Table of carbon interstitials with maximum shift of a host atom and density of states near the Fermi level

This table holds maximum shift of a host atom and density of states near the Fermi level of 8 carbon interstitials. None of it is measured. I calculated everything with PBEsol in the unnamed plane-wave code.

| crystal | crystal structure | defect | max. shift of a host atom (Å) | DOS within 0.4 eV of the Fermi level (states/eV per atom) |
|---|---|---|---|---|
| ThLuAl6 | P-6m2 | C interstitial, cell of 25 atoms | 0.0 | 0.432 |
| Al | fcc | C interstitial, cell of 37 atoms | 0.1 | 0.411 |
| MnPt8 | I4/mmm | C interstitial, cell of 28 atoms | 0.1 | 1.047 |
| Hf2TiC3 | I4/mmm | C interstitial, cell of 31 atoms | 0.4 | 0.189 |
| Ti6Ga2C | P4/mmm | C interstitial, cell of 37 atoms | 0.2 | 0.876 |
| Cu | fcc | C interstitial, cell of 28 atoms | 0.1 | 0.319 |
| CsSrGa4H4 | P2/m | C interstitial, cell of 41 atoms | 2.7 | 0.130 |
| YC6 | P6_3/mmc | C interstitial, cell of 43 atoms | 0.9 | 0.202 |

A higher density of states near the Fermi level tends to go with a smaller maximum shift of a host atom, though not in every case. One exception: the C interstitial in MnPt8 has a higher density of states near the Fermi level than the C interstitial in ThLuAl6, 1.047 states/eV per atom against 0.432 states/eV per atom, but its maximum shift of a host atom is larger, 0.1 Å against 0.0 Å.

A further case is the C interstitial in Ti6Ga2C and the C interstitial in Al. The C interstitial in Ti6Ga2C has a higher density of states near the Fermi level than the C interstitial in Al (0.876 states/eV per atom vs. 0.411 states/eV per atom), while its maximum shift of a host atom is larger (0.2 Å vs. 0.1 Å). Of all entries, the C interstitial in MnPt8 has the highest density of states near the Fermi level (1.047 states/eV per atom) and the C interstitial in CsSrGa4H4 the lowest (0.130 states/eV per atom).